Calculated Poisson's ratio and density of crystals of space group R-3

For 11 crystals of space group R-3, the Poisson's ratio and density were calculated in VASP at the PBEsol level and are listed in the table.

| crystal | Poisson's ratio | density (g/cm³) |
|---|---|---|
| MgTiS3 | 0.309 | 2.99 |
| CaTiO3 | 0.313 | 3.77 |
| MgTiO3 | 0.281 | 3.91 |
| Li2NbVO6 | 0.220 | 4.30 |
| Al6TeO12 | 0.277 | 4.60 |
| MgTiSe3 | 0.315 | 4.74 |
| LiBiF6 | 0.132 | 5.02 |
| La2O3 | 0.290 | 5.88 |
| SiSn3O8 | 0.286 | 7.00 |
| ZrSn3O8 | 0.297 | 7.05 |
| CdPbO3 | 0.361 | 8.70 |

CdPbO3 has the highest Poisson's ratio, at 0.361. LiBiF6 has the lowest, at 0.132. The density and the Poisson's ratio show no clear relation in this table.